### Calculated values of volume per atom, net spin moment per atom and formation energy for crystals that contain europium

Listed below are the volume per atom, net spin moment per atom and formation energy of 8 crystals that contain europium, as calculated with PBE+U in VASP 6.6.1. The column of mean atomic masses is given by the formula of each crystal rather than by the calculations.

```
crystal	structure	volume per atom (Å³)	net moment per atom (μB)	mean atomic mass (u)	formation energy (eV/atom)
Eu3Ti2O7	I4/mmm	13.2	1.75	55.3	-3.47
EuAl2B2O7	R-3c	14.4	0.58	28.3	-3.25
BaEu2WO6	R-3	16.6	1.40	72.1	-2.91
Eu2Ga10Co3	P4/mbm	17.1	0.00	78.5	-0.28
EuCrSi3	P6_3mc	17.3	0.00	57.6	-0.32
Li12EuZn	Fm-3c	22.0	0.53	21.5	-0.01
Eu2ZnGe3	P-3m1	24.5	0.00	97.9	-0.54
SrEu2BiSb4	I4/mcm	32.5	1.79	135.9	-0.59
```

The 3 crystals that contain oxygen have a mean net spin moment per atom of 1.24 μB, compared with 0.46 μB for the remaining crystals. In most cases, the net spin moment per atom is smaller where the formation energy is higher. One deviation is seen for Li12EuZn compared with EuCrSi3: the formation energy is higher for Li12EuZn (-0.01 eV/atom) than for EuCrSi3 (-0.32 eV/atom), whereas the net spin moment per atom of Li12EuZn (0.53 μB) is larger than that of EuCrSi3 (0.00 μB). These calculations leave open whether every crystal listed can actually be prepared. Some of them exist only on paper.